Calculations with rev-vdW-DF2 in VASP were carried out for 13 crystals of space group R3m that contain phosphorus, and the resulting density, minimum direct gap and mean nearest-neighbour distance are tabulated below. Unlike the other columns, the mean atomic mass is obtained from the formula alone and was not calculated.

```
crystal   mean atomic mass (u)  density (g/cm³)  minimum direct gap (eV)  mean nearest-neighbour distance (Å)
SrPbPI                     113             5.69                      1.6                               3.0232
BaSnPCl                     81             4.25                      1.2                               2.9427
LuTlPI                     134             7.32                      2.3                               2.8706
YbGePI                     101             6.30                      1.4                               2.7816
Ga2PBr                      63             3.91                      1.5                               2.5197
Mg2PCl                      29             1.82                      0.2                               2.4698
SiPbP2                      74             4.70                      0.8                               2.3559
SiSnP2                      52             3.38                      1.2                               2.3395
NbPb3PO8                    67             7.45                      2.9                               1.8682
BP                          21             2.18                      0.9                               1.8541
VPb3PO8                     64             7.52                      3.2                               1.8219
Pb3AsPO8                    66             7.72                      3.2                               1.8215
GaB3P2N2                    24             3.86                      1.1                               1.7244
```

Crystals with a larger minimum direct gap are generally found to have a higher density as well, although the trend is not followed in every case. If SiSnP2 is compared with SiPbP2, the tendency is seen to be reversed. The minimum direct gap of SiSnP2 (1.2 eV) is larger than that of SiPbP2 (0.8 eV), whereas its density (3.38 g/cm³) is lower than that of SiPbP2 (4.70 g/cm³). Averaged over the 3 crystals that contain oxygen, the minimum direct gap comes to 3.1 eV, against 1.2 eV for the crystals that do not.